**Elastic constant C11, mean nearest-neighbour distance and Poisson's ratio for crystals that contain selenium**

The table holds calculated elastic constant C11, mean nearest-neighbour distance and Poisson's ratio. It covers 10 crystals that contain selenium. The method is PET-MAD-S 1.6+D3(BJ), and the program is UPET 0.3.1.

```
crystal     structure  C11 (GPa)  mean nearest-neighbour distance (Å)  Poisson's ratio
In4Se3S          P3m1       72.1                                2.613            0.281
Zn4HgSe2S3        R3m      101.9                                2.366            0.326
ZrHfSe4         P-3m1      115.1                                2.676            0.234
Li2AgPSe4       I-42m       55.6                                2.337            0.344
Hg3SeS2            R3       69.6                                2.570            0.395
Al2TeSe           R3m       81.2                                2.546            0.232
SbAsTe2Se         R3m       70.3                                2.880            0.265
ZrSiSe         P4/nmm      202.0                                2.681            0.213
In2TeSe           R3m       61.9                                2.742            0.273
TiSn2Se2S4       P3m1      126.3                                2.553            0.253
```

- The elastic constant C11 ranges from 55.6 GPa for Li2AgPSe4 to 202.0 GPa for ZrSiSe.
- Crystals with a higher Poisson's ratio mostly have a lower elastic constant C11.
- Zn4HgSe2S3 and SbAsTe2Se run against this tendency. The Poisson's ratio of Zn4HgSe2S3 is higher, at 0.326 against 0.265. Yet its elastic constant C11 is higher, at 101.9 GPa against 70.3 GPa.